**Worked example: electron affinity and minimum direct gap of films with (11-20) faces that contain arsenic**

The table below lists the calculated electron affinity and minimum direct gap of 10 films with (11-20) faces that contain arsenic, obtained with PBEsol in VASP 6.6.1.

| crystal | crystal structure | film | electron affinity (eV) | minimum direct gap (eV) |
|---|---|---|---|---|
| Zn7Al7As2P5S7(11-20) | – | 13 Å, As at the surface | 4.09 | 1.99 |
| CaAlAs(11-20) | P3m1 | 7.9 Å | 2.99 | 0.55 |
| In20As3P15N2(11-20) | – | 10 Å, N at the surface | 4.31 | 0.76 |
| MgSiAs2(11-20) | P3m1 | 8.0 Å | 4.32 | 0.75 |
| SrAs2O6(11-20) | P-31m | 7.4 Å | 4.70 | 2.50 |
| GaAs(11-20) | wurtzite | 6.0 Å | 4.53 | 1.28 |
| Al2GaAs2P(11-20) | P3m1 | 7.9 Å | 4.30 | 1.35 |
| Al4AsP3(11-20) | R3m | 3.9 Å | 3.84 | 2.21 |
| B10As2P3N5(11-20) | – | 7 Å, As at the surface | 4.64 | 0.81 |
| Al2GaSbAs2(11-20) | P3m1 | 8.3 Å | 4.22 | 1.15 |

If the crystals are sorted by electron affinity, the minimum direct gap column does not follow in any clear way. Similar electron affinity does not guarantee similar minimum direct gap, as SrAs2O6(11-20) (4.70 eV, 2.50 eV) and B10As2P3N5(11-20) (4.64 eV, 0.81 eV) show. The 5 crystals that contain aluminium have a mean electron affinity of 3.89 eV. The others average 4.50 eV.